Below: bulk modulus and refractive index for 12 crystals that contain calcium, as calculated with PBEsol in Quantum ESPRESSO.

```
crystal            bulk modulus (GPa)  long-wavelength refractive index
CaSiN2 (I-42d)                    143                              2.25
Ca2CdC3N6 (C2/m)                   81                              1.95
SrCa2N2 (P-3m1)                    69                              2.48
Ca2OsH6 (Fm-3m)                    63                              2.18
SrCaOsH6 (F-43m)                   58                              2.14
SrCaBrN (P2/m)                     54                              2.25
Ca4TeS3 (Pm-3m)                    54                              2.39
BaCaLi2H6 (Fm-3m)                  46                              2.34
CaCl2 (fluorite)                   44                              1.80
CaTe (rock salt)                   41                              2.64
Na3CaYSe4 (P-43m)                  36                              2.09
Na3CaYTe4 (P-43m)                  28                              2.23
```

Comparing the refractive index with the bulk modulus gave no clear pattern for this set. For the 3 crystals that contain tellurium, the mean refractive index came to 2.42. For the remaining crystals it came to 2.16.